Table of change in volume per atom and distance to the site's neighbours, antimony-doped crystals

The table lists change in volume per atom and distance to the site's neighbours for 15 antimony-doped crystals. All values were calculated with MACE-MPA-0 in MACE 0.3.16.

| crystal | crystal structure | defect | change in volume (%) | mean distance to neighbours (Å) |
|---|---|---|---|---|
| MgCdTe2 | R3m | Sb-doped, −2% biaxial strain in the (0001) plane, cell of 28 atoms | 1.891 | 3.029 |
| Pt8Si5Ge3 | Pm | Sb-doped, cell of 32 atoms | 1.544 | 2.802 |
| WSiGe | I4mm | Sb-doped, cell of 27 atoms | 1.616 | 2.760 |
| IrRu3O8 | Pmmm | Sb-doped, cell of 24 atoms | 1.775 | 2.033 |
| BaSrTi2O6 | I4mm | Sb-doped, cell of 30 atoms | 0.715 | 2.011 |
| TaC | rock salt | Sb-doped, cell of 54 atoms | 0.852 | 2.260 |
| SrTiO3 | cubic perovskite | Sb-doped, cell of 35 atoms | 1.589 | 1.987 |
| Si2PbN4 | I-42d | Sb-doped, cell of 28 atoms | −0.787 | 2.021 |
| Ti4Bi2O11 | C2/m | Sb-doped, cell of 34 atoms | 0.316 | 2.343 |
| GeSn | R-3m | Sb-doped, cell of 28 atoms | 0.087 | 2.788 |
| SiC | P3m1 | Sb-doped, cell of 40 atoms | 2.281 | 2.076 |
| Mg2PN3 | Cmc2_1 | Sb-doped, cell of 48 atoms | 1.949 | 2.345 |
| NaSn5 | P-42_1m | Sb-doped, cell of 24 atoms | −0.092 | 3.429 |
| ZrNiP2 | P4/nmm | Sb-doped, cell of 32 atoms | 2.313 | 2.765 |
| CoSi | P2_13 | Sb-doped, cell of 32 atoms | 4.434 | 2.696 |

The distance to the site's neighbours and the change in volume per atom show no clear relation in this table. For Sb-doped SrTiO3 and Sb-doped Si2PbN4, the distance to the site's neighbours is close: 1.987 Å and 2.021 Å. The change in volume per atom, however, is 1.589 % for Sb-doped SrTiO3 and −0.787 % for Sb-doped Si2PbN4. Of the crystals in the table, 4 contain oxygen. Mean distance to the site's neighbours of this group: 2.094 Å. Mean distance to the site's neighbours of the others: 2.634 Å.